## A table of minimum optical phonon frequency, maximum zone-centre phonon frequency without LO shift, Drude plasma energy and product of resistivity and mean free path for crystals that contain titanium

This table brings together 8 crystals that contain titanium and their minimum optical phonon frequency, maximum zone-centre phonon frequency without LO shift, Drude plasma energy and product of resistivity and mean free path. The numbers come from r2SCAN calculations run in the unnamed code.

| crystal | structure | min. optical phonon at Γ (cm⁻¹) | max. phonon at Γ, no LO shift (cm⁻¹) | Drude plasma energy (eV) | resistivity × mean free path (×10⁻¹⁶ Ω m²) |
|---|---|---|---|---|---|
| TiTaNb2 | P4mm | 90.7 | 226.76 | 6.785 | 5.1 |
| TiNbCu2 | Pmmm | 128.1 | 270.88 | 5.970 | 7.0 |
| TiVSi4 | F222 | 193.8 | 470.57 | 3.905 | 18.9 |
| HfTiC2 | R-3m | 194.3 | 716.25 | 3.741 | 25.3 |
| TiWC2 | P-6m2 | 255.8 | 727.71 | 3.565 | 13.1 |
| Ti3AlC | Pm-3m | 222.0 | 693.21 | 3.155 | 16.3 |
| TiPd3 | Cu3Au type | 138.8 | 214.93 | 2.689 | 30.8 |
| TiAlCuW | F-43m | 164.9 | 296.75 | 2.223 | 21.2 |

Of all the crystals in the table, TiPd3 has the largest product of resistivity and mean free path at 30.8 ×10⁻¹⁶ Ω m², while TiTaNb2 has the smallest product of resistivity and mean free path at 5.1 ×10⁻¹⁶ Ω m². A larger product of resistivity and mean free path mostly goes with a lower Drude plasma energy in this table, although the trend is not strict.

Not every crystal fits, though. TiVSi4 has a larger product of resistivity and mean free path than TiWC2 (18.9 ×10⁻¹⁶ Ω m² against 13.1 ×10⁻¹⁶ Ω m²), yet a higher Drude plasma energy (3.905 eV against 3.565 eV). HfTiC2 and Ti3AlC also go against the trend: HfTiC2 has the larger product of resistivity and mean free path (25.3 ×10⁻¹⁶ Ω m² against 16.3 ×10⁻¹⁶ Ω m²), yet its Drude plasma energy of 3.741 eV is higher than the 3.155 eV of Ti3AlC.